### Computed maximum gap near the Fermi level and outward shift of the neighbours for silicon vacancies

Listed here are 16 silicon vacancies together with their maximum gap near the Fermi level and outward shift of the neighbours. All values were obtained from r2SCAN calculations carried out in the unnamed plane-wave code.

| crystal | crystal structure | defect | max. gap near the Fermi level (eV) | mean outward shift of neighbours (Å) |
|---|---|---|---|---|
| SiO2 | P6_322 | Si vacancy, cell of 35 atoms | 4.1 | 0.07 |
| Si3SnO8 | C2/m | Si vacancy (site 2 of 2), cell of 47 atoms | 3.8 | 0.11 |
| TiSi2O6 | C222 | Si vacancy, cell of 35 atoms | 3.0 | -0.29 |
| Si3GeO8 | C2 | Si vacancy (site 2 of 2), cell of 23 atoms | 2.9 | -0.22 |
| ScInSi2O7 | C2 | Si vacancy, cell of 32 atoms | 2.7 | 0.37 |
| YTaSi2O8 | I-4m2 | Si vacancy (site 1 of 2), cell of 35 atoms | 2.4 | -0.24 |
| Zn2SiO4 | I-42d | Si vacancy, cell of 27 atoms | 1.7 | 0.21 |
| SiTe2 | – | Si vacancy, sheet, cell of 23 atoms | 1.3 | -0.30 |
| SnSiO4 | C222_1 | Si vacancy, cell of 23 atoms | 1.2 | -0.29 |
| ZrSiC2 | P3m1 | Si vacancy (site 2 of 2), cell of 31 atoms | 1.1 | 0.47 |
| InCuSiSe4 | I-4 | Si vacancy, cell of 34 atoms | 1.1 | -0.49 |
| SiC | P6_3mc | Si vacancy (site 3 of 3), cell of 47 atoms | 0.8 | 0.26 |
| Si4GeSnC4 | I-4 | Si vacancy, cell of 39 atoms | 0.7 | 0.03 |
| SiS | – | Si vacancy, sheet, cell of 47 atoms | 0.6 | -0.64 |
| Si7Ge4Sn | Cm | Si vacancy (site 3 of 7), cell of 23 atoms | 0.2 | 0.15 |
| SiGe | P2_1 | Si vacancy (site 1 of 8), cell of 31 atoms | 0.2 | -0.13 |

Taken as a group, the 8 crystals that contain oxygen average 2.7 eV in maximum gap near the Fermi level. The others average 0.8 eV. No clear relation between the maximum gap near the Fermi level and the outward shift of the neighbours is apparent in this table.